Calculations with LDA, performed in Quantum ESPRESSO, provide the maximum atomic spin moment and density of states near the Fermi level of the 12 crystals that contain nickel gathered in the following table. The geometries were taken from an earlier relaxation with PBE. Unlike the other columns, the mean atomic mass is fixed by the formula and needs no calculation.

| crystal | structure | mean atomic mass (u) | max. spin moment of an atom (μB) | DOS within 0.2 eV of the Fermi level (states/eV per atom) |
|---|---|---|---|---|
| FeNiC2O6 | R-3 | 23 | 3.522 | 0.49 |
| FeNiGe2O6 | R-3 | 36 | 3.389 | 1.05 |
| Co2Ni3O5 | R-3m | 37 | 2.296 | 1.39 |
| CrFe2Ni | P4mm | 56 | 2.147 | 1.68 |
| Fe3Ni2 | P4/mmm | 57 | 2.592 | 1.45 |
| FeNi2 | I4/mmm | 58 | 2.597 | 0.89 |
| ZnFeNi2 | Pmmm | 60 | 2.693 | 0.72 |
| Co2NiCu | P-6m2 | 60 | 1.717 | 0.96 |
| NiCuRh | P3m1 | 75 | 0.671 | 1.27 |
| Nb2Ni3Ag | R-3m | 78 | 0.002 | 1.64 |
| Ni2Pt | I4/mmm | 104 | 0.719 | 1.71 |
| NiPt | P2 | 127 | 0.822 | 1.66 |

A higher mean atomic mass generally goes along with a smaller maximum atomic spin moment in this set. Not every pair follows this pattern. Although ZnFeNi2 has a higher mean atomic mass than CrFe2Ni, 60 u versus 56 u, its maximum atomic spin moment of 2.693 μB is larger than that of CrFe2Ni, which is 2.147 μB. A second exception concerns FeNi2 and Co2Ni3O5. Although FeNi2 has the higher mean atomic mass (58 u against 37 u), its maximum atomic spin moment is larger than that of Co2Ni3O5 (2.597 μB against 2.296 μB). Averaged over the 6 crystals that contain iron, the maximum atomic spin moment is 2.823 μB, while the remaining crystals average 1.038 μB. Of all entries, FeNiC2O6 shows the largest maximum atomic spin moment and Nb2Ni3Ag the smallest.